## Survey of maximum gap near the Fermi level, maximum shift of a host atom and outward shift of the neighbours in selenium vacancies

This table brings together the maximum gap near the Fermi level, maximum shift of a host atom and outward shift of the neighbours of 15 selenium vacancies. The numbers come from calculations with PBEsol in VASP 6.6.1.

| crystal | crystal structure | defect | max. gap near the Fermi level (eV) | max. shift of a host atom (Å) | mean outward shift of neighbours (Å) |
|---|---|---|---|---|---|
| WSeS | – | Se vacancy, sheet, cell of 35 atoms | 1.280 | 0.1 | -0.041 |
| MgSe | wurtzite | Se vacancy, cell of 35 atoms | 1.814 | 0.3 | -0.285 |
| BeSe | wurtzite | Se vacancy, −3% biaxial strain in the (0001) plane, cell of 35 atoms | 2.292 | 0.3 | -0.254 |
| Cd4Te3Se | P3m1 | Se vacancy, cell of 31 atoms | 0.561 | 1.0 | -0.195 |
| Zn2Cd4Se3S3 | P3m1 | Se vacancy (next to 4 Cd), cell of 35 atoms | 0.774 | 0.6 | -0.532 |
| BiSbTeSe2 | – | Se vacancy (next to 1 Bi and 2 Sb), sheet, cell of 19 atoms | 0.509 | 0.1 | -0.036 |
| Pt2SnSe3S3 | – | Se vacancy (site 3 of 3), sheet, cell of 26 atoms | 0.404 | 0.2 | 0.051 |
| Zn2TeSe | R3m | Se vacancy, cell of 27 atoms | 1.100 | 0.8 | -0.010 |
| MgZn3CdSe5 | Imm2 | Se vacancy (site 2 of 5), cell of 29 atoms | 1.336 | 0.8 | -0.215 |
| ZnSe | zinc blende | Se vacancy, cell of 31 atoms | 1.762 | 0.4 | -0.384 |
| Al3InHg2Se8 | C2 | Se vacancy (site 1 of 4), cell of 27 atoms | 1.310 | 1.5 | -0.275 |
| InBiSe3 | – | Se vacancy (next to 2 Bi and 1 In), sheet, cell of 19 atoms | 0.327 | 0.4 | 0.009 |
| Cd4Hg2Se3S3 | Cm | Se vacancy (next to 3 Cd and 1 Hg), cell of 23 atoms | 0.871 | 1.8 | -0.220 |
| Na2Li2TeSe | R3m | Se vacancy, cell of 23 atoms | 0.581 | 0.4 | 0.021 |
| Cd6TeSe5 | Cm | Se vacancy (site 5 of 5), cell of 23 atoms | 0.762 | 1.2 | -0.242 |

The maximum gap near the Fermi level spans from 0.327 eV for the Se vacancy in InBiSe3 up to 2.292 eV for the Se vacancy in BeSe. There is a general tendency for a larger maximum gap near the Fermi level to come with a smaller outward shift of the neighbours, with some exceptions.

Compare the Se vacancy in MgZn3CdSe5 with the Se vacancy in Zn2Cd4Se3S3: the maximum gap near the Fermi level is larger for the Se vacancy in MgZn3CdSe5 (1.336 eV against 0.774 eV), while the outward shift of the neighbours is larger (-0.215 Å against -0.532 Å). The mean maximum gap near the Fermi level is 0.703 eV among the 5 crystals that contain tellurium and 1.217 eV among the rest.